We calculated the volume per atom and density of 13 crystals that contain hafnium with PBEsol. The runs were done in GPAW 26.7.0. The table shows the results. The column for mean atomic mass follows directly from each formula.

| crystal | structure | volume per atom (Å³) | mean atomic mass (u) | density (g/cm³) |
|---|---|---|---|---|
| Hf3Ru3BiAs2 | P3 | 17.1 | 133 | 12.93 |
| HfGe2 | Fddd | 17.3 | 108 | 10.37 |
| ZrHf3Si3Ge | Pm | 17.1 | 98 | 9.50 |
| HfSnSe2S2 | C2 | 29.0 | 87 | 4.95 |
| ZrHfW2C4 | C2/m | 11.2 | 86 | 12.73 |
| HfTaSi4 | F222 | 15.0 | 79 | 8.69 |
| Hf3Nb3C2N4 | C2/m | 11.2 | 75 | 11.08 |
| Zr2HfTiPb4O12 | Amm2 | 13.8 | 71 | 8.57 |
| BaSrHfTiO6 | Pmm2 | 13.3 | 55 | 6.82 |
| Zr2HfGeO8 | I-42m | 10.8 | 47 | 7.20 |
| HfTi5N6 | P-6m2 | 9.7 | 42 | 7.15 |
| HfSi2SnO8 | Pm | 10.1 | 40 | 6.61 |
| HfB12 | Fm-3m | 7.6 | 24 | 5.15 |

The volume per atom is largest for HfSnSe2S2 (29.0 Å³) and smallest for HfB12 (7.6 Å³). The volume per atom and the mean atomic mass tend to rise together. A larger volume per atom mostly goes with a higher mean atomic mass. One exception is HfSnSe2S2. It has a larger volume per atom than Hf3Ru3BiAs2 (29.0 Å³ against 17.1 Å³), but a lower mean atomic mass (87 u against 133 u).